### Aluminium vacancies: defect formation energy and outward shift of the neighbours

This table holds calculated defect formation energy and outward shift of the neighbours for 9 aluminium vacancies. The method was LDA, and the program was Quantum ESPRESSO.

| crystal | crystal structure | defect | defect formation energy (eV) | mean outward shift of neighbours (Å) |
|---|---|---|---|---|
| LiAl | I4_1/amd | Al vacancy, −0.75% biaxial strain in the (001) plane, cell of 31 atoms | 0.895 | -0.200 |
| BaAl4 | I4/mmm | Al vacancy (5-fold site), +1.5% biaxial strain in the (001) plane, cell of 24 atoms | 1.405 | -0.165 |
| AlIn2Sb3 | P3m1 | Al vacancy, cell of 23 atoms | 2.050 | -0.341 |
| Al2Ga2PN3 | Pmm2 | Al vacancy (next to 2 N), cell of 31 atoms | 3.135 | 0.225 |
| AlBN2 | P-4m2 | Al vacancy, −1.2% biaxial strain in the (001) plane, cell of 63 atoms | 6.836 | 0.013 |
| ScAlInN3 | P3m1 | Al vacancy, cell of 23 atoms | 7.798 | 0.142 |
| ScAlN2 | R3m | Al vacancy, cell of 27 atoms | 9.435 | 0.393 |
| Ga3AlN4 | Cmm2 | Al vacancy, +1% biaxial strain in the (110) plane, cell of 31 atoms | 9.809 | 0.239 |
| GaAl3N4 | P3m1 | Al vacancy (site 2 of 3), cell of 31 atoms | 9.982 | 0.218 |

Defect formation energy and outward shift of the neighbours tend to rise together in this table. The tendency fails for the Al vacancy in ScAlInN3 and the Al vacancy in Al2Ga2PN3: defect formation energy 7.798 eV against 3.135 eV, outward shift of the neighbours 0.142 Å against 0.225 Å. The crystal with the higher defect formation energy, the Al vacancy in ScAlInN3, has the smaller outward shift of the neighbours. Outward shift of the neighbours ranges from -0.341 Å for the Al vacancy in AlIn2Sb3 to 0.393 Å for the Al vacancy in ScAlN2. Mean outward shift of the neighbours: 0.205 Å for the 6 crystals that contain nitrogen, -0.235 Å for the others.

Neutral defects only. Their energies are for atoms exchanged with the pure elements.